Calculated work function, mean nearest-neighbour distance and surface energy for films with (100) faces that contain germanium

I ran 10 films with (100) faces that contain germanium through VASP at the LDA level. The table gives their work function, mean nearest-neighbour distance and surface energy.

| crystal | crystal structure | film | work function (eV) | mean nearest-neighbour distance (Å) | surface energy (J/m²) |
|---|---|---|---|---|---|
| Ti2Ni2SiGe(100) | Pmn2_1 | 7.3 Å | 4.7 | 2.34 | 2.8 |
| TiNiGe(100) | Pnma | 9.2 Å | 3.2 | 2.33 | 2.7 |
| NiGe(100) | Pnma | 7.9 Å | 4.9 | 2.33 | 2.2 |
| PtGe(100) | Pnma | 8.6 Å | 5.1 | 2.46 | 1.7 |
| PdPtSiGe(100) | Pmn2_1 | 7.2 Å | 5.0 | 2.39 | 1.6 |
| ZrNiGe2(100) | Pmn2_1 | 3.9 Å | 4.7 | 2.47 | 1.5 |
| PtIrGe2(100) | Pmn2_1 | 3.7 Å | 5.0 | 2.45 | 1.3 |
| Pd2GeSn(100) | Pmn2_1 | 5.3 Å | 4.6 | 2.49 | 1.3 |
| Ce2SiGe(100) | Pmn2_1 | 3.9 Å | 3.0 | 2.68 | 1.3 |
| CaBe2Ge2(100) | P4/nmm | 7.9 Å | 4.1 | 2.41 | 1.1 |

Crystals with a larger mean nearest-neighbour distance mostly have a lower surface energy. It's a tendency, not a rule. The trend breaks for ZrNiGe2(100) and CaBe2Ge2(100). Their mean nearest-neighbour distances are 2.47 Å and 2.41 Å, their surface energies 1.5 J/m² and 1.1 J/m². So ZrNiGe2(100) has the larger mean nearest-neighbour distance but a higher surface energy. The mean surface energy is 2.3 J/m² for the 4 crystals that contain nickel. For all others it is 1.4 J/m². The surface energy ranges from 1.1 J/m² for CaBe2Ge2(100) to 2.8 J/m² for Ti2Ni2SiGe(100).